### Calculated change in volume per atom, density of states near the Fermi level and distance to the site's neighbours of point defects in crystals that contain antimony

For 7 point defects in crystals that contain antimony, the change in volume per atom, density of states near the Fermi level and distance to the site's neighbours were calculated with PBEsol using VASP 6.6.1, and the results are given in the following table.

```json
[
  {"crystal": "PdSbSe", "crystal structure": "P2_13", "defect": "P-doped, cell of 24 atoms", "change in volume (%)": -1.371, "DOS within 0.4 eV of the Fermi level (states/eV per atom)": 0.405, "mean distance to neighbours (Å)": 2.497},
  {"crystal": "Mo3Sb7", "crystal structure": "Im-3m", "defect": "3.57% Sn", "change in volume (%)": 0.096, "DOS within 0.4 eV of the Fermi level (states/eV per atom)": 0.859, "mean distance to neighbours (Å)": 2.945},
  {"crystal": "HgGeSb2", "crystal structure": "R3m", "defect": "7.14% Si", "change in volume (%)": -2.774, "DOS within 0.4 eV of the Fermi level (states/eV per atom)": 0.344, "mean distance to neighbours (Å)": 2.492},
  {"crystal": "Zr2CuSb3", "crystal structure": "P-4m2", "defect": "8.33% Si", "change in volume (%)": -1.175, "DOS within 0.4 eV of the Fermi level (states/eV per atom)": 0.575, "mean distance to neighbours (Å)": 2.853},
  {"crystal": "PtBiSb", "crystal structure": "R3", "defect": "In-doped, cell of 24 atoms", "change in volume (%)": 0.179, "DOS within 0.4 eV of the Fermi level (states/eV per atom)": 0.359, "mean distance to neighbours (Å)": 2.763},
  {"crystal": "AlBSbN", "crystal structure": "R3m", "defect": "Zn-doped, cell of 28 atoms", "change in volume (%)": 0.586, "DOS within 0.4 eV of the Fermi level (states/eV per atom)": 0.130, "mean distance to neighbours (Å)": 2.191},
  {"crystal": "AlGa2Sb2P", "crystal structure": "P3m1", "defect": "Zn-doped, cell of 24 atoms", "change in volume (%)": -0.990, "DOS within 0.4 eV of the Fermi level (states/eV per atom)": 0.135, "mean distance to neighbours (Å)": 2.564}
]
```

The distance to the site's neighbours ranged from 2.191 Å for Zn-doped AlBSbN to 2.945 Å for Mo3Sb7 with 3.57% Sn. A higher density of states near the Fermi level was usually found in the crystals whose distance to the site's neighbours was larger. One exception was In-doped PtBiSb, whose distance to the site's neighbours of 2.763 Å was larger than the 2.497 Å of P-doped PdSbSe, while its density of states near the Fermi level, 0.359 states/eV per atom, was lower than that of P-doped PdSbSe, 0.405 states/eV per atom.